Maximum gap near the Fermi level and maximum shift of a host atom for a set of point defects in crystals that contain tellurium

The entries in the table are the maximum gap near the Fermi level and maximum shift of a host atom of 13 point defects in crystals that contain tellurium, computed with r2SCAN in VASP 6.6.1.

```
crystal       crystal structure                                                      defect  max. gap near the Fermi level (eV)  max. shift of a host atom (Å)
Rb2TeBr6                  Fm-3m                           Br interstitial, cell of 37 atoms                                0.44                          0.092
Na4Ag4Te2SeS               I4mm  Na vacancy (next to 4 Ag, 1 Se and 4 Te), cell of 23 atoms                                0.71                          0.100
Pb3TeSe2                   P2/m                  Pb vacancy (site 4 of 4), cell of 23 atoms                                0.78                          0.195
Cd2HgTe3                  I-4m2                                Hg vacancy, cell of 29 atoms                                0.81                          0.253
Pb2TeSe                      Cm                  Pb vacancy (site 6 of 6), cell of 23 atoms                                0.97                          0.272
Ge2Sn4Te3Se3               P3m1                  Sn vacancy (site 2 of 4), cell of 35 atoms                                0.58                          0.299
CrSiTe3                       –                  Cr-on-Si antisite, sheet, cell of 30 atoms                                0.24                          0.445
Al4TeSeS2                     –            S vacancy (site 2 of 2), sheet, cell of 31 atoms                                1.28                          0.531
Zn6TeSe3S2                 P3m1                  Se vacancy (site 1 of 3), cell of 35 atoms                                0.80                          0.645
Mg2Cd2Te3S                 Pmm2                                 S vacancy, cell of 31 atoms                                1.67                          0.762
Zn5HgTe6                   P3m1                  Te vacancy (site 4 of 6), cell of 35 atoms                                0.82                          0.775
MgCd4Te2Se3                  Cm                 Te vacancy (next to 4 Cd), cell of 29 atoms                                1.61                          0.804
Zn2CdTe3                   P3m1                 Te vacancy (next to 4 Zn), cell of 23 atoms                                1.44                          1.097
```

The largest maximum gap near the Fermi level in the table belongs to the S vacancy in Mg2Cd2Te3S (1.67 eV), the smallest to the Cr-on-Si antisite in CrSiTe3 (0.24 eV). Crystals with a larger maximum shift of a host atom tend to have a larger maximum gap near the Fermi level as well, although the trend is not without exceptions. The Cr-on-Si antisite in CrSiTe3 and the Pb vacancy in Pb3TeSe2 go against this trend. The Cr-on-Si antisite in CrSiTe3 has the larger maximum shift of a host atom of the two (0.445 Å against 0.195 Å), yet its maximum gap near the Fermi level, 0.24 eV, is smaller than that of the Pb vacancy in Pb3TeSe2, 0.78 eV. Taking the 4 crystals that contain cadmium as one group and the rest as another, the mean maximum gap near the Fermi level comes to 1.38 eV and 0.74 eV. In maximum shift of a host atom, the S vacancy in Mg2Cd2Te3S and the Te vacancy in Zn5HgTe6 hardly differ (0.762 Å against 0.775 Å). In maximum gap near the Fermi level, however, they are well apart, at 1.67 eV and 0.82 eV.